**Ionisation energy and electron affinity of films that contain boron**

Using r2SCAN+rVV10 in VASP, the ionisation energy and electron affinity were calculated for 6 films that contain boron, and the results are tabulated below. All structures were relaxed with PBE before these calculations.

| crystal | crystal structure | film | ionisation energy (eV) | electron affinity (eV) |
|---|---|---|---|---|
| BP(110) | – | 11 Å, P at the surface | 5.79 | 5.3 |
| B7As2P5(110) | – | 11 Å, As at the surface | 5.50 | 4.9 |
| B2AsN(010) | C2/m | 6.5 Å | 5.21 | 4.9 |
| BSb(110) | zinc blende | 3.7 Å | 5.07 | 4.1 |
| GaBP2(100) | P-4m2 | 8.8 Å | 4.89 | 4.8 |
| Sr2MgB2O6(100) | C2/m | 4.0 Å | 4.29 | 1.2 |

BP(110) has the highest ionisation energy (5.79 eV), while Sr2MgB2O6(100) has the lowest ionisation energy (4.29 eV). The electron affinity and the ionisation energy broadly move together: crystals with a larger electron affinity generally have a higher ionisation energy. Compare GaBP2(100) with BSb(110): the electron affinity is 4.8 eV against 4.1 eV, so larger for GaBP2(100), while the ionisation energy of GaBP2(100) is lower, 4.89 eV against 5.07 eV. Splitting the table, the 3 crystals that contain phosphorus give a mean ionisation energy of 5.39 eV, and the rest give 4.86 eV.